We calculated the elastic constant C12, elastic constant C13 and mean nearest-neighbour distance of 9 crystals of two elements using PBEsol+D3(BJ) as implemented in SIESTA. The table below collects the values.

<table>
<tr><th>crystal</th><th>structure</th><th>C12 (GPa)</th><th>C13 (GPa)</th><th>mean nearest-neighbour distance (Å)</th></tr>
<tr><td>In2O3</td><td>R-3c</td><td>151.9</td><td>108.1</td><td>2.136</td></tr>
<tr><td>Al2O3</td><td>R-3c</td><td>151.0</td><td>121.9</td><td>1.857</td></tr>
<tr><td>SiC</td><td>P6_3mc</td><td>117.5</td><td>57.5</td><td>1.883</td></tr>
<tr><td>GeC</td><td>wurtzite</td><td>91.0</td><td>36.5</td><td>1.974</td></tr>
<tr><td>InP</td><td>wurtzite</td><td>51.5</td><td>39.3</td><td>2.536</td></tr>
<tr><td>GaAs</td><td>wurtzite</td><td>47.8</td><td>30.5</td><td>2.443</td></tr>
<tr><td>InAs</td><td>wurtzite</td><td>46.0</td><td>34.8</td><td>2.626</td></tr>
<tr><td>InSe</td><td>P-6m2</td><td>28.2</td><td>25.0</td><td>2.647</td></tr>
<tr><td>InSe</td><td>R3m</td><td>24.6</td><td>19.8</td><td>2.653</td></tr>
</table>

Among these crystals, InSe (R3m) had the largest mean nearest-neighbour distance, at 2.653 Å, and Al2O3 the smallest, at 1.857 Å. Where the elastic constant C12 was higher, the mean nearest-neighbour distance was usually smaller. A counterexample came from In2O3 and SiC: with 151.9 GPa the elastic constant C12 of In2O3 was higher than the 117.5 GPa of SiC, but its mean nearest-neighbour distance of 2.136 Å was larger than 1.883 Å.